**Computed distance to the site's neighbours and change in volume per atom of point defects in crystals that contain mercury**

We calculate the distance to the site's neighbours and change in volume per atom of 7 point defects in crystals that contain mercury with PBEsol in CP2K and collect the values in the table below.

```
crystal       crystal structure                      defect  mean distance to neighbours (Å)  change in volume (%)
Cd3Hg3SeS5                 P3m1                      20% Bi                           2.9322                 5.943
Cd3Hg3Te4Se2                 Cm   I-doped, cell of 24 atoms                           3.1166                 3.893
HgS                 zinc blende                    6.25% Cl                           2.8669                 1.848
CdHgS2                   P6_3mc  Se-doped, cell of 32 atoms                           2.6359                 0.833
ZnCdHg4Se6                   Cm                     4.17% P                           2.4359                -0.765
CdHg2Te3                     C2                    16.7% Bi                           2.8838                -1.260
HgTe                zinc blende  Rh-doped, cell of 32 atoms                           2.5726                -1.828
```

A larger change in volume per atom tends to go with a larger distance to the site's neighbours. Se-doped CdHgS2 breaks the pattern relative to CdHg2Te3 with 16.7% Bi. Its change in volume per atom is larger (0.833 % against -1.260 %), and still its distance to the site's neighbours is smaller (2.6359 Å against 2.8838 Å). The 3 crystals that contain selenium have a mean change in volume per atom of 3.024 %, the others one of -0.102 %.